Calculated maximum atomic spin moment and density of states near the Fermi level for films with (100) faces

Below are 7 films with (100) faces. Their maximum atomic spin moment and density of states near the Fermi level come from PBE calculations carried out in CP2K 2026.2. All structures were taken after a relaxation with PBEsol.

```
crystal	crystal structure	film	max. spin moment of an atom (μB)	DOS within 0.2 eV of the Fermi level (states/eV per atom)
ZrCoH3(100)	Cmcm	3.5 Å	1.21	0.3
VO2(100)	–	9 Å, O at the surface	1.58	0.4
MnP(100)	Pnma	7.7 Å	2.64	0.7
CdCoAs(100)	P4/nmm	10.0 Å	0.29	0.8
LaMnAs(100)	–	8 Å, La at the surface	2.11	0.8
LaYMn2As2(100)	–	8 Å, Y at the surface	2.12	0.9
AlCoRu(100)	I4mm	7.1 Å	1.50	0.9
```

In this table, the density of states near the Fermi level and the maximum atomic spin moment show no clear relation. Averaged over the 3 crystals that contain arsenic, the density of states near the Fermi level is 0.8 states/eV per atom. For the remaining crystals the mean is 0.6 states/eV per atom.